For 13 point defects in crystals that contain copper, the density of states near the Fermi level and distance to the site's neighbours were calculated with r2SCAN using the unnamed code and are given below.

| crystal | crystal structure | defect | DOS within 0.4 eV of the Fermi level (states/eV per atom) | mean distance to neighbours (Å) |
|---|---|---|---|---|
| Ti2Cu | I4/mmm | Ni-doped, cell of 27 atoms | 0.65 | 2.752 |
| Cu3SbSe4 | I-42m | 16.7% Pb | 0.53 | 2.898 |
| Cu3SbS4 | I-42m | 12.5% N | 0.40 | 1.974 |
| Cu3AsSe4 | I-42m | Ni-doped, cell of 32 atoms | 0.40 | 2.291 |
| CuAgAu3Sn3 | Pm | 8.33% Cd | 0.37 | 2.867 |
| In4CuAg | I422 | 25% Mg | 0.36 | 2.900 |
| CuTe | – | Sb-doped, sheet, cell of 32 atoms | 0.34 | 2.677 |
| Al3Cu | C2/m | 2.08% Ga | 0.31 | 2.782 |
| Al5Ni2Cu3 | Cm | 16.7% Co | 0.31 | 2.557 |
| Cu3Sn | P6_3/mmc | 16.7% Mn | 0.31 | 2.738 |
| Cu | fcc | 6.25% Be | 0.29 | 2.488 |
| CuAu | P4/mmm | Zn-doped, cell of 32 atoms | 0.28 | 2.768 |
| SrCu4As2 | R-3m | S-doped, cell of 28 atoms | 0.21 | 2.419 |

With 0.65 states/eV per atom, Ni-doped Ti2Cu shows the highest density of states near the Fermi level. S-doped SrCu4As2 shows the lowest, with 0.21 states/eV per atom. Knowing the distance to the site's neighbours of a crystal in this table says little about its density of states near the Fermi level. With similar distances to the site's neighbours of 2.752 Å and 2.768 Å, Ni-doped Ti2Cu and Zn-doped CuAu still differ markedly in density of states near the Fermi level: 0.65 states/eV per atom against 0.28 states/eV per atom.